The rows hold 14 crystals that contain gallium. Their effective electron mass and minimum direct gap are calculated values, obtained with optB88-vdW in SIESTA. All crystal structures had been relaxed with PBE before these calculations. The mean atomic mass is not a calculated result. It follows from the formula.

```json
[
  {"crystal": "Ga2Se3 (Cc)", "electron mass (mₑ)": 0.140, "mean atomic mass (u)": 75, "minimum direct gap (eV)": 0.973},
  {"crystal": "AlGaInAs3 (Imm2)", "electron mass (mₑ)": 0.026, "mean atomic mass (u)": 73, "minimum direct gap (eV)": 0.298},
  {"crystal": "GaInP2 (P3m1)", "electron mass (mₑ)": 0.067, "mean atomic mass (u)": 62, "minimum direct gap (eV)": 0.576},
  {"crystal": "AlGaInP3 (Imm2)", "electron mass (mₑ)": 0.138, "mean atomic mass (u)": 51, "minimum direct gap (eV)": 1.419},
  {"crystal": "GaAlP2 (P3m1)", "electron mass (mₑ)": 0.352, "mean atomic mass (u)": 40, "minimum direct gap (eV)": 1.665},
  {"crystal": "Ga2O3 (R-3c)", "electron mass (mₑ)": 0.203, "mean atomic mass (u)": 37, "minimum direct gap (eV)": 2.469},
  {"crystal": "LiGaS2 (R3m)", "electron mass (mₑ)": 0.187, "mean atomic mass (u)": 35, "minimum direct gap (eV)": 0.633},
  {"crystal": "LiGaS2 (I-42d)", "electron mass (mₑ)": 0.342, "mean atomic mass (u)": 35, "minimum direct gap (eV)": 2.822},
  {"crystal": "Ga2BAsN4 (Pm)", "electron mass (mₑ)": 0.419, "mean atomic mass (u)": 35, "minimum direct gap (eV)": 1.673},
  {"crystal": "ScAl2Ga3N6 (Cm)", "electron mass (mₑ)": 0.245, "mean atomic mass (u)": 33, "minimum direct gap (eV)": 2.770},
  {"crystal": "ScGa2BN4 (Pm)", "electron mass (mₑ)": 0.268, "mean atomic mass (u)": 31, "minimum direct gap (eV)": 2.304},
  {"crystal": "AlGa2BN4 (Pm)", "electron mass (mₑ)": 0.290, "mean atomic mass (u)": 29, "minimum direct gap (eV)": 2.936},
  {"crystal": "Sc2AlGaO6 (Cm)", "electron mass (mₑ)": 0.555, "mean atomic mass (u)": 28, "minimum direct gap (eV)": 2.763},
  {"crystal": "Al5GaN6 (P31m)", "electron mass (mₑ)": 0.301, "mean atomic mass (u)": 24, "minimum direct gap (eV)": 3.820}
]
```

Effective electron mass and mean atomic mass run in opposite directions, as a rule. A larger effective electron mass mostly comes with a lower mean atomic mass. GaAlP2 and ScAl2Ga3N6 go against this. GaAlP2 has the larger effective electron mass (0.352 mₑ against 0.245 mₑ) but the higher mean atomic mass (40 u against 33 u). Ga2BAsN4 and AlGa2BN4 likewise go against the tendency. With 0.419 mₑ, Ga2BAsN4 has the larger effective electron mass of the two. AlGa2BN4 has 0.290 mₑ. Yet the mean atomic mass of Ga2BAsN4, 35 u, is higher than that of AlGa2BN4, 29 u. Ga2Se3 and AlGaInP3 match in effective electron mass (0.140 mₑ, 0.138 mₑ) but not in mean atomic mass (75 u, 51 u).